# Table of elastic constant C13, shear modulus, maximum zone-centre phonon frequency without LO shift and elastic constant C12 for crystals of three elements

The following table gives calculated values of elastic constant C13, shear modulus, maximum zone-centre phonon frequency without LO shift and elastic constant C12 for 14 crystals of three elements. All calculations used MACE-MPA-0 and were run in MACE.

| crystal | C13 (GPa) | shear modulus (GPa) | max. phonon at Γ, no LO shift (cm⁻¹) | C12 (GPa) |
|---|---|---|---|---|
| Re2MoO9 (P4/mmm) | 34.47 | 111.3 | 716.0 | 39.4 |
| Mg3FeS8 (R-3) | 42.20 | 41.6 | 511.6 | 42.2 |
| MgHg4S5 (R3m) | 32.76 | 14.9 | 319.1 | 42.9 |
| SmZnSi (P4/nmm) | 48.60 | 45.1 | 274.3 | 45.9 |
| Si3GeC (R3m) | 64.52 | 39.9 | 604.9 | 58.0 |
| GaB6P7 (R3m) | 73.07 | 72.2 | 611.4 | 67.4 |
| CaZn3O4 (I-42m) | 98.15 | 28.6 | 467.8 | 98.5 |
| TaSiP (P4/nmm) | 94.54 | 93.5 | 308.2 | 102.4 |
| Pd2SiGe (Pmm2) | 93.30 | 41.5 | 276.8 | 112.5 |
| Zr4CoCu (I422) | 86.03 | 22.3 | 197.0 | 116.7 |
| GaCuO2 (R3m) | 63.67 | 25.0 | 529.4 | 128.9 |
| Co2Ni3Si10 (R-3m) | 125.52 | 60.2 | 354.7 | 139.3 |
| Co2Ni2Cu (R-3m) | 104.18 | 92.8 | 270.5 | 144.8 |
| Co2NiCu (P-6m2) | 96.37 | 79.4 | 262.4 | 162.0 |

- At one end of the elastic constant C13 range stands Co2Ni3Si10 with 125.52 GPa. At the other end stands MgHg4S5 with 32.76 GPa.
- In general, the higher the elastic constant C12, the higher the elastic constant C13, although the trend is not strict.
- Compare GaCuO2 and CaZn3O4: the elastic constant C12 is 128.9 GPa for GaCuO2 and 98.5 GPa for CaZn3O4, so GaCuO2 has the higher elastic constant C12. Its elastic constant C13, however, is lower: 63.67 GPa against 98.15 GPa.
- Of the crystals in the table, 3 contain nickel. Their mean elastic constant C13 is 108.69 GPa, against 66.48 GPa for the others.